**Values of formation energy and band gap in crystals that contain selenium**

Using GPAW and PBE, we obtained the formation energy and band gap of 9 crystals that contain selenium, listed in the table that follows.

```
crystal       structure  formation energy (eV/atom)  band gap (eV)
HfSnSe4            Imma                       -0.79          0.000
Mg2Sn2TeSe2S       Pmmm                       -0.68          0.000
SnPbSe2          P4/nmm                       -0.49          0.000
Sn2PbSe3          P-3m1                       -0.47          0.000
CdGeTeSe            R3m                       -0.25          0.000
Ge5Se2S3           Imm2                       -0.23          0.636
GeSeS              Imma                       -0.15          0.000
TeSe                 C2                       -0.02          0.429
Te7Se2               P1                       -0.01          0.311
```

Broadly, where the formation energy is higher, the band gap is larger too. Compare Te7Se2 and Ge5Se2S3. Te7Se2 has the higher formation energy, -0.01 eV/atom against -0.23 eV/atom, yet the band gap of Te7Se2, at 0.311 eV, is smaller than the 0.636 eV of Ge5Se2S3.